For 12 crystals of space group Pm that contain germanium, the table lists Young's modulus and lattice parameter b as calculated at the PET-OMat-S level in UPET.

| crystal | Young's modulus (GPa) | b (Å) |
|---|---|---|
| ZrTiSiGe | 194 | 3.79 |
| Co3Mo3Si2Ge2 | 174 | 3.54 |
| NiPd3Ge4 | 116 | 3.54 |
| NiPd3Si3Ge | 132 | 3.43 |
| Ni2Pd4SiGe2 | 112 | 3.47 |
| Ta2PtWSiGe3 | 80 | 4.34 |
| Zr4Pd3PtSi3Ge | 208 | 3.95 |
| Co2AuPdGe4 | 115 | 3.54 |
| Ni4Si3Ge | 156 | 3.29 |
| Ni5Pt3Si7Ge | 164 | 3.47 |
| Zr2Ti2Si3Ge | 198 | 3.73 |
| Ni2PdPtSiGe3 | 140 | 3.49 |

There is no evident tendency linking lattice parameter b and Young's modulus among these entries. Of all entries, Zr4Pd3PtSi3Ge shows the highest Young's modulus (208 GPa) and Ta2PtWSiGe3 the lowest (80 GPa).